We consider 9 films with (010) faces. For each of them, surface energy, work function and band gap were calculated with PBEsol, using ABINIT.

| crystal | crystal structure | film | surface energy (J/m²) | work function (eV) | band gap (eV) |
|---|---|---|---|---|---|
| TiPtSi(010) | Pnma | 7.6 Å | 2.55 | 4.74 | 0.000 |
| CeSi(010) | Pnma | 3.8 Å | 1.25 | 2.84 | 0.000 |
| Nb2AsP(010) | Imm2 | 6.8 Å | 2.67 | 4.67 | 0.000 |
| ZrTiC2(010) | Pmmn | 9.0 Å | 1.74 | 4.19 | 0.000 |
| ZrSi(010) | Cmcm | 4.9 Å | 1.96 | 3.28 | 0.000 |
| PtSi(010) | Pnma | 5.4 Å | 1.71 | 4.87 | 0.000 |
| Pt3Se4S2(010) | C2/m | 22.2 Å | 1.22 | 5.15 | 0.000 |
| Ba3Al2Si2(010) | Immm | 7.5 Å | 0.81 | 3.16 | 0.000 |
| PtTeSe(010) | P2_1/m | 7.8 Å | 0.98 | 5.08 | 0.000 |

Now we compare the surface energy with the work function. In this table, no clear relation between them can be seen. For Nb2AsP(010) the surface energy is 2.67 J/m², the highest value in the table. For Ba3Al2Si2(010) it is 0.81 J/m², the lowest value.